For this table we took 10 crystals of space group P-4m2 and ran PET-OMAD-S calculations in UPET to get their volume per atom and entropy at 298 K.

| crystal | volume per atom (Å³) | entropy at 298 K (J/(K·mol of atoms)) |
|---|---|---|
| Nb2FeRuSb2 | 18.09 | 30.22 |
| Ga3InP4 | 21.36 | 28.64 |
| GaBP2 | 15.41 | 18.76 |
| AlBN2 | 8.07 | 7.72 |
| In2PN | 20.03 | 27.93 |
| ZnCdSe2 | 25.13 | 39.58 |
| Mg2Cu2SnSb | 19.37 | 34.18 |
| InB3P4 | 14.26 | 16.28 |
| GaAlP2 | 20.29 | 24.43 |
| ZnCd3Te4 | 32.62 | 45.78 |

When we lined up entropy at 298 K against volume per atom, the crystals with a higher entropy at 298 K mostly had a larger volume per atom too, though not in every case. Nb2FeRuSb2 and GaAlP2 were among the cases that broke the trend. With 30.22 J/(K·mol of atoms), Nb2FeRuSb2 had an entropy at 298 K that was higher than the 24.43 J/(K·mol of atoms) of GaAlP2, and still its volume per atom of 18.09 Å³ was smaller than the 20.29 Å³ of GaAlP2. Averaged over the 3 crystals that contain boron, the entropy at 298 K came to 14.25 J/(K·mol of atoms), and over the rest to 32.97 J/(K·mol of atoms). Looking down the entropy at 298 K column, ZnCd3Te4 came out on top with 45.78 J/(K·mol of atoms), while AlBN2 was at the other end with 7.72 J/(K·mol of atoms).